A computational survey of densities of states near the Fermi level in crystals of space group Pmmm

I calculated the densities of states near the Fermi level of 8 crystals of space group Pmmm with PBE in FLEUR MaX-R8.1 and list the results in the table below. The structures used here had been relaxed beforehand with PBEsol, a different method. The mean atomic mass in the table is not a result of the calculations but follows directly from each formula.

```
crystal     mean atomic mass (u)  DOS within 0.2 eV of the Fermi level (states/eV per atom)
Al4NiCu2Pt                 61.10                                                        0.2
Ta4Si3Ge                  110.09                                                        0.4
NiS3                       38.72                                                        0.5
Ti3MoSi4                   43.99                                                        0.6
TaNb3P4                    72.95                                                        0.7
Mn2FePd3                   80.83                                                        0.7
Mn2FePt3                  125.16                                                        0.9
Mn2FeNi3                   56.97                                                        1.2
```

Within this table, the density of states near the Fermi level and the mean atomic mass appear to be unrelated. The density of states near the Fermi level neither rises nor falls steadily in the series Mn2FeNi3 1.2 states/eV per atom, Mn2FePd3 0.7 states/eV per atom, Mn2FePt3 0.9 states/eV per atom.